# Shear modulus, lattice parameter c and elastic constant C11 for a set of crystals with the wurtzite structure

The calculations used AM05 in SIESTA 5.4.2 and cover 7 crystals with the wurtzite structure. For each, the table gives the shear modulus, lattice parameter c and elastic constant C11.

```
crystal  shear modulus (GPa)  c (Å)  C11 (GPa)
CdTe                    12.5  7.579       54.6
CdSe                    15.0  7.087       71.0
CdS                     16.8  6.757       81.4
GaSb                    31.1  7.152       95.3
GaAs                    42.1  6.622      127.6
InN                     49.0  5.763      195.1
BSb                     86.7  6.114      226.1
```

Crystals with a larger lattice parameter c tend to have a lower shear modulus. GaSb and CdSe run against this tendency. GaSb has the larger lattice parameter c of the two (7.152 Å against 7.087 Å), yet its shear modulus is higher (31.1 GPa against 15.0 GPa). Of all crystals listed, CdTe has the largest lattice parameter c (7.579 Å), while InN has the smallest lattice parameter c (5.763 Å).